# Crystals of space group Cm: maximum zone-centre phonon frequency without LO shift, formation energy and minimum optical phonon frequency

This file covers 6 crystals of space group Cm. Their maximum zone-centre phonon frequency without LO shift, formation energy and minimum optical phonon frequency are results of calculations with PBEsol in CP2K 2026.2, not measured values. The mean atomic mass is determined by the formula and is therefore independent of the method used.

| crystal | mean atomic mass (u) | max. phonon at Γ, no LO shift (cm⁻¹) | formation energy (eV/atom) | min. optical phonon at Γ (cm⁻¹) |
|---|---|---|---|---|
| Nb2AsP3 | 59 | 393 | -0.74 | 156.6 |
| NbWAsP3 | 74 | 416 | -0.55 | 140.3 |
| Sc2AlGaS5O | 36 | 571 | -1.63 | 77.3 |
| SnPb3TeSe3 | 138 | 105 | -0.46 | 22.7 |
| Ge3Pb | 106 | 256 | 0.16 | 15.0 |
| V4GeSn3 | 79 | 292 | 0.32 | -41.5 |

The maximum zone-centre phonon frequency without LO shift ranges from 105 cm⁻¹ for SnPb3TeSe3 to 571 cm⁻¹ for Sc2AlGaS5O. The mean atomic mass and the maximum zone-centre phonon frequency without LO shift broadly move in opposite directions: where the mean atomic mass is higher, the maximum zone-centre phonon frequency without LO shift is usually lower. The tendency does not hold for NbWAsP3 and Nb2AsP3. Although the mean atomic mass of NbWAsP3 is higher (74 u compared with 59 u), its maximum zone-centre phonon frequency without LO shift, 416 cm⁻¹, is higher than that of Nb2AsP3, 393 cm⁻¹.

Negative entries in the phonon frequency table stand for imaginary frequencies. Where these occur, the structure is not stable in this form.